Minimum direct gap, mean nearest-neighbour distance and density of selected crystals of two elements

The minimum direct gap, mean nearest-neighbour distance and density of 11 crystals of two elements were calculated with HSE06, using the unnamed code, and are collected in the table. The mean atomic mass is not a calculated result. It follows from the formula.

```
crystal	structure	minimum direct gap (eV)	mean atomic mass (u)	mean nearest-neighbour distance (Å)	density (g/cm³)
TiO2	Pbcn	4.30	26.6	1.865	4.373
WO3	ReO3 type	2.84	58.0	1.891	7.114
Pb3O4	Pbam	2.64	97.9	2.204	9.321
SiGe	zinc blende	2.50	50.4	2.404	3.910
BeSe	NiAs type	3.30	44.0	2.445	5.004
In2S3	C2/m	1.47	65.2	2.485	4.535
PbO	rock salt	0.17	111.6	2.601	10.530
ZnTe	P6_3mc	2.17	96.5	2.660	5.522
Na3P	ReO3 type	1.11	25.0	2.739	1.010
CdTe	R3m	1.53	120.0	2.841	5.636
InI	Cmcm	1.87	120.9	3.231	5.199
```

Crystals with a higher density mostly have a higher mean atomic mass as well. Compare WO3 with InI: the density is 7.114 g/cm³ and 5.199 g/cm³ respectively, so WO3 has the higher density, yet its mean atomic mass is lower (58.0 u against 120.9 u). Density is mass per volume, and here the volume decides it: 38.61 Å³ per atom in InI against 13.53 Å³ in WO3. Hence InI is less dense despite its heavier atoms. Likewise, Pb3O4 and CdTe do not follow the pattern. Pb3O4 has the higher density, 9.321 g/cm³ against 5.636 g/cm³. Its mean atomic mass, however, is lower than the one obtained for CdTe: 97.9 u compared with 120.0 u. CdTe has heavier atoms than Pb3O4, yet it is less dense. The reason is the volume per atom, which is 35.36 Å³ for CdTe and only 17.45 Å³ for Pb3O4.